# Computed defect formation energy, maximum atomic spin moment and maximum shift of a host atom of titanium vacancies in crystals that contain oxygen

The table below collects the defect formation energy, maximum atomic spin moment and maximum shift of a host atom of 7 titanium vacancies in crystals that contain oxygen, all of which were calculated at the PBEsol level with VASP 6.6.1.

```
crystal    crystal structure                                      defect  defect formation energy (eV)  max. spin moment of an atom (μB)  max. shift of a host atom (Å)
SrCaTi2O6              I-42m                Ti vacancy, cell of 39 atoms                        15.475                              0.36                           0.21
ZrTi3O8                   Pm  Ti vacancy (site 1 of 3), cell of 23 atoms                        13.906                              0.81                           1.52
Li2TiO3                 Immm                Ti vacancy, cell of 29 atoms                        14.729                              0.42                           0.29
TiCd2SnO6                 R3                Ti vacancy, cell of 39 atoms                        15.138                              0.41                           0.27
Ti3PbO8                 Cmmm  Ti vacancy (site 1 of 2), cell of 23 atoms                        15.065                              0.51                           0.37
HfTi3O8                   P2  Ti vacancy (site 1 of 3), cell of 23 atoms                        15.937                              0.56                           0.39
Ba2TiO4               I4/mmm                Ti vacancy, cell of 34 atoms                        14.156                              0.48                           0.43
```

At one end of the range of maximum atomic spin moments stands the Ti vacancy in ZrTi3O8 with 0.81 μB, at the other the Ti vacancy in SrCaTi2O6 with 0.36 μB. The data suggest that the maximum atomic spin moment is generally larger in crystals whose maximum shift of a host atom is larger. A counterexample is provided by the Ti vacancy in Ba2TiO4, whose maximum shift of a host atom is larger than that of the Ti vacancy in Ti3PbO8 (0.43 Å against 0.37 Å) while its maximum atomic spin moment is smaller (0.48 μB against 0.51 μB).